## Calculated minimum direct gap and formation energy of crystals of space group R-3m

The table below lists the minimum direct gap and formation energy of 6 crystals of space group R-3m, all calculated with PBE+D4 in CP2K.

| crystal | minimum direct gap (eV) | formation energy (eV/atom) |
|---|---|---|
| KBiO2 | 1.71 | −1.36 |
| KBiS2 | 1.79 | −0.91 |
| As2Te2Se | 0.28 | −0.08 |
| Sr2HN | 1.79 | −0.71 |
| SiC | 2.04 | 0.02 |
| Sr2NCl | 1.92 | −1.54 |

In this set of crystals, knowing the minimum direct gap tells us little about the formation energy. The two show no clear connection.